Calculated values of minimum optical phonon frequency, Debye temperature and volume per atom are given below for 16 crystals of space group P2_1/c. All calculations were performed with PET-OMat-S in UPET.

| crystal | min. optical phonon at Γ (cm⁻¹) | elastic Debye temperature (K) | volume per atom (Å³) |
|---|---|---|---|
| MnRhS4 | 165.6 | 641 | 14.32 |
| HfVO4 | -28.2 | 554 | 11.49 |
| ZrO2 | 92.6 | 552 | 12.04 |
| TaVO4 | 69.7 | 549 | 11.58 |
| TaIrO4 | -121.6 | 453 | 11.64 |
| TaFeO4 | 65.9 | 443 | 11.52 |
| TiNbS4 | 41.4 | 434 | 19.66 |
| ZnCuS4 | 77.5 | 316 | 17.17 |
| CrSe2O6 | 67.1 | 315 | 15.27 |
| CrCoTe4 | 75.4 | 314 | 22.24 |
| CoAgAs4 | 79.0 | 310 | 17.99 |
| SrGa2As2 | 42.5 | 249 | 25.05 |
| MgNiTe4 | 50.0 | 210 | 25.88 |
| CoAuTe4 | 29.6 | 171 | 24.36 |
| SrVAs2 | 30.2 | 159 | 27.35 |
| K2SnI6 | 18.5 | 65 | 45.11 |

At the top of the range in Debye temperature stands MnRhS4 with 641 K. At the bottom stands K2SnI6 with 65 K. Where the Debye temperature is higher, the volume per atom is usually smaller. One exception is given by MnRhS4 and TaFeO4, with values of Debye temperature of 641 K and 443 K and values of volume per atom of 14.32 Å³ and 11.52 Å³. Here the crystal with the higher Debye temperature, MnRhS4, has the larger volume per atom. The structure is not stable in this form wherever an imaginary phonon frequency is found. In the table, these frequencies are given as negative numbers.